## Substitution energy and distance to the site's neighbours for a set of tellurium-doped crystals

For 10 tellurium-doped crystals, the table gives the substitution energy and distance to the site's neighbours as calculated with LDA in VASP 6.6.1.

| crystal | crystal structure | defect | substitution energy (eV) | mean distance to neighbours (Å) |
|---|---|---|---|---|
| SnO2 | P4_2/mnm | Te-doped, cell of 24 atoms | 2.83 | 2.127 |
| CaCuAs | P6_3/mmc | Te-doped, cell of 24 atoms | 0.68 | 2.508 |
| WS2 | P6_3/mmc | Te-doped, cell of 24 atoms | 6.18 | 2.540 |
| AlGaPN | P3m1 | Te-doped, −1% biaxial strain in the (0001) plane, cell of 32 atoms | 2.16 | 2.556 |
| Al4AsP3 | Amm2 | Te-doped, −1.2% biaxial strain in the (001) plane, cell of 32 atoms | 1.11 | 2.628 |
| Al3As2P | Imm2 | Te-doped, cell of 30 atoms | 1.34 | 2.671 |
| Mg3SeS2 | P3m1 | Te-doped, cell of 24 atoms | 1.59 | 2.687 |
| Ga2InSbAs2 | P3m1 | Te-doped, cell of 24 atoms | 0.18 | 2.706 |
| ZrS | P4/nmm | Te-doped, cell of 32 atoms | 2.45 | 2.821 |
| Cs4BrCl3 | Pmmm | Te-doped, cell of 32 atoms | 3.68 | 3.632 |

Highest value of distance to the site's neighbours: Te-doped Cs4BrCl3, 3.632 Å. Lowest value: Te-doped SnO2, 2.127 Å. No clear connection between the distance to the site's neighbours and the substitution energy can be seen here. With distance to the site's neighbours values of 2.540 Å and 2.556 Å, Te-doped WS2 and Te-doped AlGaPN are nearly alike in this respect, yet their substitution energy is 6.18 eV and 2.16 eV, respectively. All defects are taken as neutral. Their energies are given for exchange of atoms with the pure elements.